The table below lists the mean nearest-neighbour distance and density of 7 crystals of space group P-6m2, calculated with PBE+D3(BJ) in VASP. The mean atomic mass requires no calculation of the crystal, as it is fixed by the chemical formula.

```
crystal     mean atomic mass (u)  mean nearest-neighbour distance (Å)  density (g/cm³)
HfWS4                         82                               2.4752              7.1
B7SbP8                        28                               1.8956              2.9
WMoSe2S2                      84                               2.4694              7.5
NaGaTeSe                      75                               2.6482              4.2
ScPTe2Se2                     82                               2.7384              5.7
ScSbTe2Se2                    97                               2.8643              6.0
ScAsTe2Se2                    89                               2.7873              5.9
```

There is a general tendency for the mean atomic mass to be higher in crystals with a higher density. Not every pair follows the trend, however. HfWS4 has a higher density than ScAsTe2Se2, with 7.1 g/cm³ compared with 5.9 g/cm³, but its mean atomic mass of 82 u is lower than the 89 u of ScAsTe2Se2. The atoms of ScAsTe2Se2 occupy more room than those of HfWS4 (24.9 Å³ against 19.2 Å³ per atom). This accounts for the lower density of ScAsTe2Se2, even though its atoms are heavier. Of the crystals in the table, WMoSe2S2 has the highest density at 7.5 g/cm³, and B7SbP8 the lowest at 2.9 g/cm³. Descending one group of the periodic table gives the series ScPTe2Se2 5.7 g/cm³, ScAsTe2Se2 5.9 g/cm³, ScSbTe2Se2 6.0 g/cm³. The density increases steadily along it. Calculations of this kind do not establish whether all of these crystals can be synthesised, and some of them exist only on paper.